The net spin moment per atom and density of states near the Fermi level of selected films that contain iron, as calculated

What follows is a table of net spin moment per atom and density of states near the Fermi level for 17 films that contain iron, computed with VASP at the PBE level.

| crystal | crystal structure | film | net moment per atom (μB) | DOS within 0.2 eV of the Fermi level (states/eV per atom) |
|---|---|---|---|---|
| Fe2CoRh(001) | Cmcm | 8.3 Å | 2.15 | 0.792 |
| CaFe2AsP(101) | – | 7 Å, As at the surface | 0.33 | 0.808 |
| Fe3C(100) | Pnma | 12.5 Å | 1.50 | 0.839 |
| Fe5Ni4Pt(110) | Pmmm | 8.4 Å | 1.71 | 0.910 |
| FeNi2(001) | I4/mmm | 5.3 Å | 1.38 | 0.934 |
| FeNi2Pt(101) | – | 8 Å, Pt at the surface | 1.08 | 0.948 |
| FeCo2Pd(110) | P4mm | 7.5 Å | 1.68 | 0.977 |
| FeCo4(10-10) | – | 11 Å, Fe at the surface | 1.85 | 1.007 |
| Fe2Ni(001) | I4/mmm | 5.5 Å | 2.12 | 1.023 |
| MnFe2Co(110) | P4mm | 4.0 Å | 2.75 | 1.037 |
| Fe2Ni3(100) | C2/m | 10.8 Å | 1.48 | 1.073 |
| FeTe(10-10) | NiAs type | 14.3 Å | 1.02 | 1.073 |
| FeNi(100) | P4/nmm | 6.2 Å | 1.72 | 1.109 |
| FeCo2Se4(001) | C2/m | 5.4 Å | 0.50 | 1.113 |
| FeCo2Pt3(11-20) | – | 8 Å, Fe at the surface | 1.32 | 1.116 |
| FeRu4(10-10) | – | 12 Å, Fe at the surface | 0.47 | 1.181 |
| Fe3Pd(111) | Cu3Au type | 8.6 Å | 2.17 | 1.235 |

There is no evident connection between the density of states near the Fermi level and the net spin moment per atom of the crystals listed here. With densities of states near the Fermi level of 1.109 states/eV per atom and 1.113 states/eV per atom, FeNi(100) and FeCo2Se4(001) are almost alike in this respect, yet their net spin moments per atom differ clearly, at 1.72 μB and 0.50 μB. Of all entries, Fe3Pd(111) has the highest density of states near the Fermi level, at 1.235 states/eV per atom, while Fe2CoRh(001) has the lowest density of states near the Fermi level, at 0.792 states/eV per atom.